### Crystals of space group I4/mmm that contain copper and their calculated elastic constant C44, Debye temperature and formation energy

Calculations with PET-OMat-S in UPET give the elastic constant C44, Debye temperature and formation energy listed below for 17 crystals of space group I4/mmm that contain copper.

```
crystal	C44 (GPa)	elastic Debye temperature (K)	formation energy (eV/atom)
Co2Cu	121.7	429.0	0.1034
Al7CuRu8	128.9	480.3	-0.4927
InCuAu2	22.4	125.2	-0.0889
NiCu2Ag	67.4	301.1	0.1192
CoCu8	82.3	357.9	0.0729
NiCuSn	62.9	314.4	-0.1096
Cu2PbS2	3.6	152.4	-0.2545
VCu8	76.4	328.4	0.0966
SrCu2S2	17.8	293.2	-0.9058
Cu8Pt	76.7	319.9	-0.0629
Al4Co2CuRu	122.1	526.9	-0.5394
Cu2Pb	6.2	144.9	0.2388
AlCu8	76.9	358.2	-0.0848
CoNi2Cu2	106.1	415.0	0.0869
CuPdSn	40.4	250.2	-0.2693
Cu2Ir	106.5	316.9	0.1446
MnNi2Cu2	109.5	390.4	0.0915
```

Of all crystals listed, Al7CuRu8 has the highest elastic constant C44 (128.9 GPa), while Cu2PbS2 has the lowest (3.6 GPa). As a general tendency, the Debye temperature is higher where the elastic constant C44 is higher. One exception concerns Cu2Ir and AlCu8. The elastic constant C44 is higher for Cu2Ir (106.5 GPa) than for AlCu8 (76.9 GPa), while the Debye temperature of Cu2Ir, at 316.9 K, is lower than that of AlCu8, at 358.2 K.